Point defects in crystals that contain tungsten: density of states near the Fermi level, distance to the site's neighbours and change in volume per atom

The table below lists the density of states near the Fermi level, distance to the site's neighbours and change in volume per atom of 9 point defects in crystals that contain tungsten, calculated with PBEsol in VASP 6.6.1.

```
crystal,crystal structure,defect,DOS within 0.4 eV of the Fermi level (states/eV per atom),mean distance to neighbours (Å),change in volume (%)
TaWMoN3,P3m1,"Hf-doped, cell of 24 atoms",0.4,2.2195,1.0
WSiGe,I4mm,20% V,0.3,2.6192,-1.0
W2MoN3,P-62c,"V-doped, cell of 36 atoms",0.5,2.1550,-0.9
WMoN2,Pmm2,"C-doped, cell of 32 atoms",0.5,2.1774,0.1
TiAl6W,C2/m,"Hf-doped, cell of 48 atoms",0.3,2.8138,0.8
Nb2W3C2N3,P3m1,"O-doped, cell of 40 atoms",0.3,2.2392,-0.1
WN,WC type,5.56% Sb,0.4,2.3826,3.1
V3WC4,Pm-3m,12.5% B,0.5,2.1682,1.0
TiWCS,P-6m2,"Ta-doped, cell of 32 atoms",0.4,2.1768,0.4
```

The largest distance to the site's neighbours belongs to Hf-doped TiAl6W, and the smallest to V-doped W2MoN3. As a rule, the distance to the site's neighbours goes down as the density of states near the Fermi level goes up, though not in every case. C-doped WMoN2 and Ta-doped TiWCS go against this: C-doped WMoN2 has a density of states near the Fermi level of 0.5 states/eV per atom and Ta-doped TiWCS one of 0.4 states/eV per atom, but the distance to the site's neighbours is 2.1774 Å for C-doped WMoN2 and 2.1768 Å for Ta-doped TiWCS, so that of C-doped WMoN2 is larger. The 3 crystals that contain molybdenum have a mean distance to the site's neighbours of 2.1840 Å, the others one of 2.4000 Å.